## Results for crystals of space group F222: mean nearest-neighbour distance and shear modulus

For each of 12 crystals of space group F222, the table gives mean nearest-neighbour distance and shear modulus. Values are results of PET-OMat-S calculations carried out with UPET 0.3.1.

<table>
<tr><th>crystal</th><th>mean nearest-neighbour distance (Å)</th><th>shear modulus (GPa)</th></tr>
<tr><td>NbWSi4</td><td>2.543</td><td>118</td></tr>
<tr><td>TiNbSi4</td><td>2.551</td><td>116</td></tr>
<tr><td>VMoSi2Ge2</td><td>2.540</td><td>110</td></tr>
<tr><td>HfNbSi4</td><td>2.593</td><td>106</td></tr>
<tr><td>TiVSi2Ge2</td><td>2.557</td><td>103</td></tr>
<tr><td>ZrVSi4</td><td>2.568</td><td>102</td></tr>
<tr><td>TiTaSi2Ge2</td><td>2.595</td><td>99</td></tr>
<tr><td>ScNbSi4</td><td>2.597</td><td>90</td></tr>
<tr><td>ScVSi4</td><td>2.551</td><td>87</td></tr>
<tr><td>ZrHfSi4</td><td>2.651</td><td>84</td></tr>
<tr><td>HfCoNiSi2</td><td>2.368</td><td>78</td></tr>
<tr><td>ZnCdP4</td><td>2.323</td><td>29</td></tr>
</table>

The shear modulus and the mean nearest-neighbour distance show no consistent trend with respect to each other here. The largest mean nearest-neighbour distance in the table belongs to ZrHfSi4 (2.651 Å), the smallest to ZnCdP4 (2.323 Å).